**Table of formation energy, volume per atom, transverse speed of sound and Grüneisen parameter for crystals of space group R-3m**

Formation energy, volume per atom, transverse speed of sound and Grüneisen parameter were calculated for 6 crystals of space group R-3m with PET-OMAD-S in UPET and are collected below.

```json
[
  {"crystal": "TaV2B6", "formation energy (eV/atom)": -0.75, "volume per atom (Å³)": 8.19, "transverse speed of sound (km/s)": 5.230, "Grüneisen parameter at 300 K": 1.267},
  {"crystal": "Zr2TaB6", "formation energy (eV/atom)": -0.98, "volume per atom (Å³)": 9.66, "transverse speed of sound (km/s)": 4.987, "Grüneisen parameter at 300 K": 1.550},
  {"crystal": "Hf2VB6", "formation energy (eV/atom)": -0.91, "volume per atom (Å³)": 9.11, "transverse speed of sound (km/s)": 4.702, "Grüneisen parameter at 300 K": 1.631},
  {"crystal": "TiAl2B6", "formation energy (eV/atom)": -0.38, "volume per atom (Å³)": 8.44, "transverse speed of sound (km/s)": 6.577, "Grüneisen parameter at 300 K": 1.843},
  {"crystal": "ScAlIn2N4", "formation energy (eV/atom)": -0.69, "volume per atom (Å³)": 11.13, "transverse speed of sound (km/s)": 4.033, "Grüneisen parameter at 300 K": 2.028},
  {"crystal": "LuY2B6", "formation energy (eV/atom)": -0.62, "volume per atom (Å³)": 11.48, "transverse speed of sound (km/s)": 4.651, "Grüneisen parameter at 300 K": 2.108}
]
```

- Of all entries, LuY2B6 has the largest Grüneisen parameter and TaV2B6 the smallest (2.108 and 1.267).
- In most rows a larger volume per atom goes with a larger Grüneisen parameter.
- Exception: Zr2TaB6 has the larger volume per atom (9.66 Å³ vs 8.44 Å³ for TiAl2B6), but its Grüneisen parameter is smaller (1.550 vs 1.843).